## Mean nearest-neighbour distance, surface energy, band gap and electron affinity of films that contain arsenic: calculated values

Listed below are 14 films that contain arsenic with their mean nearest-neighbour distance, surface energy, band gap and electron affinity. These are calculated values, obtained with PBEsol in VASP.

| crystal | crystal structure | film | mean nearest-neighbour distance (Å) | surface energy (J/m²) | band gap (eV) | electron affinity (eV) |
|---|---|---|---|---|---|---|
| GaIn2As3(100) | I-4m2 | 4.2 Å | 2.507 | 0.48 | 1.12 | 3.948 |
| Al2GaAsP2(11-20) | P3m1 | 5.9 Å | 2.361 | 0.93 | 0.34 | 5.154 |
| Ca2Si2As3Br3(010) | Cm | 6.2 Å | 2.497 | 0.04 | 1.37 | 3.966 |
| Ga2InAs3(010) | Cmc2_1 | 10.6 Å | 2.456 | 0.54 | 0.82 | 4.071 |
| Al2In3As3P2(11-20) | R3m | 4.1 Å | 2.427 | 0.56 | 1.74 | 3.720 |
| Al3Ga2As4P(100) | I-4m2 | 8.0 Å | 2.410 | 0.78 | 0.98 | 4.270 |
| AlBAs2(11-20) | R3m | 9.2 Å | 2.150 | 0.65 | 0.34 | 4.594 |
| Ga2In2SbAs3(11-20) | R3m | 10.6 Å | 2.532 | 0.54 | 0.64 | 4.165 |
| RbAsF6(11-20) | R-3 | 11.4 Å | 1.908 | 0.07 | 5.19 | 4.205 |
| Al2B2SbAs3(010) | Cm | 7.4 Å | 2.188 | 0.68 | 0.38 | 4.492 |
| InAs(110) | zinc blende | 4.3 Å | 2.587 | 0.46 | 1.50 | 3.603 |
| Ga3SbAs2(100) | C2 | 12.4 Å | 2.475 | 0.60 | 0.62 | 4.122 |
| MgSiAs2(110) | I-42d | 12.6 Å | 2.397 | 0.71 | 0.94 | 4.332 |
| Ga2AsP(11-20) | R3m | 7.8 Å | 2.359 | 0.75 | 1.01 | 4.137 |

The largest electron affinity belongs to Al2GaAsP2(11-20) (5.154 eV), and the smallest electron affinity to InAs(110) (3.603 eV). Crystals with a larger mean nearest-neighbour distance tend, on the whole, to have a smaller electron affinity. For Ga2In2SbAs3(11-20) and Al2In3As3P2(11-20) the tendency is reversed. The mean nearest-neighbour distance is 2.532 Å for Ga2In2SbAs3(11-20) and 2.427 Å for Al2In3As3P2(11-20), while the electron affinity is 4.165 eV and 3.720 eV, so that the electron affinity of Ga2In2SbAs3(11-20) is larger despite its larger mean nearest-neighbour distance. Taking separately the 5 crystals that contain indium, I find a mean electron affinity of 3.901 eV, compared with 4.364 eV for the other crystals.